Listed below are 14 films with (0001) faces that contain oxygen together with their ionisation energy, band gap and electron affinity. These values were obtained from PBE calculations in CP2K 2026.2. The geometries were taken from an earlier relaxation with PBEsol.

```
crystal         crystal structure                    film  ionisation energy (eV)  band gap (eV)  electron affinity (eV)
SiO2(0001)                 P3_221                   9.1 Å                   8.434           3.99                    4.45
GeO2(0001)                 P3_221                  19.0 Å                   8.367           3.40                    4.97
SnO2(0001)                 P3_221                  10.4 Å                   7.253           1.88                    5.38
Sc2O3(0001)                 P-3m1                  11.1 Å                   7.060           3.87                    3.19
AlGa3O6(0001)                   –  9 Å, Al at the surface                   6.979           3.11                    3.87
Ga2O3(0001)                  R-3c                  13.4 Å                   6.979           2.79                    4.19
LiNbO3(0001)                  R-3                   9.5 Å                   6.950           4.05                    2.90
AlGaO3(0001)                  R-3                  17.7 Å                   6.677           3.83                    2.85
MgTiO3(0001)                  R-3                  18.5 Å                   5.896           3.59                    2.31
In2O3(0001)                  R-3c                   4.9 Å                   5.631           1.25                    4.38
GaInO3(0001)                  R-3                   4.7 Å                   5.331           1.37                    3.96
Mg2Pt3O8(0001)               R-3m                   4.8 Å                   4.326           1.67                    2.66
ScGa3O6(0001)                   –  9 Å, Sc at the surface                   3.867           2.65                    1.22
YGa3O6(0001)                    –   9 Å, Y at the surface                   2.428           1.66                    0.77
```

In general, crystals with a higher ionisation energy also have a larger electron affinity, although the relation is not strict. One exception is Sc2O3(0001), compared with In2O3(0001). Although the ionisation energy of Sc2O3(0001) is higher (7.060 eV against 5.631 eV), its electron affinity (3.19 eV) is smaller than that of In2O3(0001) (4.38 eV). Another case of this kind is found in LiNbO3(0001) and GaInO3(0001). The ionisation energy of LiNbO3(0001), 6.950 eV, is higher than that of GaInO3(0001), 5.331 eV. Nevertheless, the electron affinity of LiNbO3(0001) (2.90 eV) is smaller than that of GaInO3(0001) (3.96 eV). The ionisation energy ranges from 2.428 eV for YGa3O6(0001) to 8.434 eV for SiO2(0001).